We calculated the minimum optical phonon frequency, maximum atomic spin moment and maximum zone-centre phonon frequency without LO shift for 10 crystals that contain oxygen using r2SCAN in the unnamed code, and the results are gathered in the table.

| crystal | min. optical phonon at Γ (cm⁻¹) | max. spin moment of an atom (μB) | max. phonon at Γ, no LO shift (cm⁻¹) |
|---|---|---|---|
| BaCu3O4 (Cmmm) | 110.6 | 0.57 | 593 |
| Cu6SiO8 (F-43m) | -42.0 | 0.59 | 870 |
| ZnCuO2 (P3m1) | 79.2 | 0.63 | 489 |
| Ba2TaRuO6 (Fm-3m) | 123.4 | 0.68 | 787 |
| SrReTeO6 (P312) | -381.1 | 0.69 | 708 |
| ZrVO4 (Pc) | 137.8 | 0.84 | 750 |
| Ca2ScRuO6 (Fm-3m) | -223.0 | 1.76 | 877 |
| Ba2LaRuO6 (P-1) | 45.7 | 1.82 | 739 |
| Mn2ZnO6 (P-31m) | 147.7 | 2.35 | 653 |
| MnZn6O8 (Fm-3m) | 78.1 | 2.56 | 598 |

At 2.56 μB, MnZn6O8 tops the table in maximum atomic spin moment, while BaCu3O4 sits at the bottom with 0.57 μB. Knowing the maximum atomic spin moment of a crystal here tells you little about its minimum optical phonon frequency, because the two do not track each other in any clear way. The maximum atomic spin moment barely separates Ba2TaRuO6 from SrReTeO6, 0.68 μB against 0.69 μB, while the minimum optical phonon frequency does: 123.4 cm⁻¹ for Ba2TaRuO6 and -381.1 cm⁻¹ for SrReTeO6. For the 3 entries that contain copper, the maximum atomic spin moment averages 0.60 μB. For all other entries the average is 1.53 μB.

A word on the phonon frequencies listed here: any negative number marks an imaginary frequency, which tells us the structure is unstable in this form. Keep in mind that such calculations say nothing about whether each of these crystals can actually be made. Some are known only from calculations.